### Calculated density of states near the Fermi level and Fermi velocity of crystals of three elements

Calculations with r2SCAN in GPAW gave the density of states near the Fermi level and Fermi velocity of the 8 crystals of three elements in this table. The geometries come from an earlier relaxation with another method, PBEsol. The mean atomic mass needs no calculation of the crystal. The formula gives it.

| crystal | mean atomic mass (u) | DOS within 0.2 eV of the Fermi level (states/eV per atom) | mean Fermi velocity (×10⁵ m/s) |
|---|---|---|---|
| MnCoNi2 (P3m1) | 57.81 | 0.8 | 3.0 |
| ScZrCu2 (Pm) | 65.82 | 0.7 | 2.4 |
| Co2NCl (P3m1) | 41.83 | 0.6 | 2.5 |
| Hg2TeSe (P4/mmm) | 151.94 | 0.5 | 6.6 |
| Ti2SiGe (C2/m) | 49.11 | 0.5 | 3.8 |
| ZrGeN2 (P4/mmm) | 47.97 | 0.4 | 7.2 |
| HgSnSe2 (R-3m) | 119.31 | 0.4 | 6.8 |
| ZrTiN2 (P-6m2) | 41.78 | 0.3 | 4.3 |

The density of states near the Fermi level ranges from 0.3 states/eV per atom for ZrTiN2 to 0.8 states/eV per atom for MnCoNi2. Crystals with a higher density of states near the Fermi level mostly have a lower Fermi velocity. The tendency does not hold for ZrGeN2 against ZrTiN2. With a density of states near the Fermi level of 0.4 states/eV per atom against 0.3 states/eV per atom, ZrGeN2 still has a Fermi velocity of 7.2 ×10⁵ m/s, which is higher than the 4.3 ×10⁵ m/s of ZrTiN2.